Computed band gap and effective hole mass of crystals that contain barium

Below are calculated band gap and effective hole mass for 9 crystals that contain barium. The calculations used SCAN and ran in VASP. Before these calculations, the structures had been relaxed with r2SCAN.

```
crystal                band gap (eV)  hole mass (mₑ)
Ba4NbInO8 (C2/m)                 2.8             1.8
Ba3SrTa2O9 (P6_3/mmc)            4.4             2.6
BaTiO3 (I4/m)                    2.9             2.2
BaLi2Ta2O7 (I4/mmm)              2.6             1.5
BaTiFe2O6 (R3)                   1.5             1.7
Ba3HfGeO7 (I4mm)                 2.9             5.6
BaZrO3 (I4/m)                    3.7             2.3
Ba2Bi2O5 (P2_1/c)                2.2             1.5
Ba2TiPbO6 (P4/mmm)               1.0             1.3
```

As a rule, the effective hole mass goes up with the band gap. It is a tendency, not a law. The tendency does not hold for BaLi2Ta2O7 and BaTiFe2O6. With 2.6 eV against 1.5 eV, BaLi2Ta2O7 has the larger band gap, but with 1.5 mₑ against 1.7 mₑ, its effective hole mass is smaller. Ba3HfGeO7 has the largest effective hole mass in the table, at 5.6 mₑ. Ba2TiPbO6 has the smallest, at 1.3 mₑ.